Here are the elastic constant C33, elastic constant C12 and mean nearest-neighbour distance of 6 crystals of space group P3m1 that contain tellurium, as obtained from WC calculations with SIESTA 5.4.2.

| crystal | C33 (GPa) | C12 (GPa) | mean nearest-neighbour distance (Å) |
|---|---|---|---|
| ZnSnTeSe | 55 | 26.3 | 2.6382 |
| MgHgTe2 | 59 | 32.6 | 2.8220 |
| Mg2HgTe2Se | 60 | 34.3 | 2.7258 |
| ZnPbTeSe | 62 | 27.1 | 2.6640 |
| Zn2TeSe | 113 | 50.3 | 2.4907 |
| Zn2TeS | 118 | 48.9 | 2.3955 |

MgHgTe2 has the largest mean nearest-neighbour distance in the table at 2.8220 Å, and Zn2TeS the smallest mean nearest-neighbour distance at 2.3955 Å. There is a tendency for the elastic constant C33 to be lower where the mean nearest-neighbour distance is larger. Mg2HgTe2Se and ZnSnTeSe go against this: the mean nearest-neighbour distance of Mg2HgTe2Se is larger (2.7258 Å against 2.6382 Å), yet its elastic constant C33 is higher (60 GPa against 55 GPa).